**Band gap and mean nearest-neighbour distance of films that contain indium**

Here 20 films that contain indium are set side by side by their band gap and mean nearest-neighbour distance. Every value was computed with PBE using GPAW 26.7.0.

```
crystal            crystal structure                     film  band gap (eV)  mean nearest-neighbour distance (Å)
InTl(110)                       Imma                    8.4 Å            0.0                                3.313
In2Bi(11-20)                P6_3/mmc                    5.5 Å            0.0                                3.227
LiIn4Cu(100)                    I422                    6.7 Å            0.0                                2.771
MgIn(110)                     P4/mmm                    6.9 Å            0.0                                3.159
Ta2Al3In3(100)                     –   8 Å, In at the surface            0.0                                2.769
InCuO2(10-10)                   R-3m                    4.8 Å            0.0                                1.897
Ta6Ga7In2(100)                     –  10 Å, In at the surface            0.0                                2.756
LiInAg2(110)                 Heusler                    9.4 Å            0.0                                2.810
InSe(110)                  rock salt                    8.4 Å            0.0                                2.835
YIn3(111)                          –  11 Å, In at the surface            0.0                                3.218
Ga2InBiAs2(11-20)               P3m1                    8.6 Å            0.6                                2.591
In2S3(0001)                     R-3c                   11.9 Å            0.9                                2.584
AlInAsP(11-20)                   R3m                   10.3 Å            0.9                                2.459
Ga3InAs4(010)                     Cm                   10.4 Å            0.9                                2.501
InN(11-20)                  wurtzite                    3.6 Å            1.1                                2.069
Al2Ga2InAs5(010)                  Cm                    8.2 Å            1.2                                2.488
InP(11-20)                  wurtzite                    6.3 Å            1.3                                2.547
ZnIn2Se4(101)                  I-42m                    5.2 Å            1.4                                2.550
ScInS3(010)                       Cm                    7.6 Å            1.5                                2.461
Ga4InAs5(100)                   Imm2                    4.1 Å            1.5                                2.462
```

As a rule, crystals with a larger band gap here have a smaller mean nearest-neighbour distance, though the pattern is not without exceptions. ZnIn2Se4(101) and InCuO2(10-10) go against the tendency: ZnIn2Se4(101) has the larger band gap of the two (1.4 eV against 0.0 eV), while its mean nearest-neighbour distance is larger (2.550 Å against 1.897 Å). InCuO2(10-10) has the smallest mean nearest-neighbour distance in the table (1.897 Å), and InTl(110) the largest (3.313 Å).